### Computed band gap and density: crystals of space group P-4m2 that contain oxygen

The band gap and density of 7 crystals of space group P-4m2 that contain oxygen in this table come from PBE calculations in the unnamed plane-wave code. Mean atomic masses come from the formulas, not from the calculations.

| crystal | mean atomic mass (u) | band gap (eV) | density (g/cm³) |
|---|---|---|---|
| Zn2InO | 65 | 0.00 | 6.147 |
| Si3O2 | 23 | 0.00 | 2.766 |
| ZnCd5O6 | 60 | 0.00 | 6.240 |
| Zr3SiO8 | 36 | 1.64 | 5.387 |
| Be3CdO4 | 25 | 1.81 | 4.756 |
| Si3GeO8 | 24 | 4.61 | 2.161 |
| HfSi3O8 | 33 | 4.66 | 2.684 |

4 crystals here contain silicon. Their band gap averages 2.73 eV, against 0.60 eV for the others. The band gap and the density tend to move in opposite directions: a larger band gap mostly comes with a lower density. Zr3SiO8 does not fit this trend. Its band gap is larger than that of Si3O2 (1.64 eV against 0.00 eV), yet its density is higher (5.387 g/cm³ against 2.766 g/cm³).